# Calculated band gap, effective hole mass and formation energy of crystals that contain oxygen

For 9 crystals that contain oxygen, the table gives the band gap, effective hole mass and formation energy as we calculate them with PBE, using the unnamed code.

```
crystal      structure  band gap (eV)  hole mass (mₑ)  formation energy (eV/atom)
La4ZrHf3O14       R-3m            4.1             0.8                       -3.52
Sc4Ti3O12          R-3            2.6             1.0                       -3.23
TiSiO4         P-42_1m            1.6             2.0                       -2.73
Ba2VSbO6          Amm2            2.8             1.8                       -2.40
MgWO4         I4_1/amd            4.5             3.2                       -2.34
AlInO3        P6_3/mmc            2.2             1.5                       -2.23
SnSiO4            Immm            1.9             1.6                       -1.96
MgZnCd2O4         P3m1            0.4             0.3                       -1.47
V2Ag4O7          P-3m1            0.6             1.9                       -1.15
```

Of all entries, V2Ag4O7 shows the highest formation energy (-1.15 eV/atom) and La4ZrHf3O14 the lowest formation energy (-3.52 eV/atom). The band gap tends to fall as the formation energy rises: where the formation energy is higher, the band gap is mostly smaller. MgWO4 and Sc4Ti3O12 go against this tendency: MgWO4 has the higher formation energy (-2.34 eV/atom against -3.23 eV/atom), yet its band gap is larger, 4.5 eV against 2.6 eV.

PBE tends to underestimate band gaps compared with measurement. The results say nothing about whether all of these crystals can be made. Some of them exist only on paper.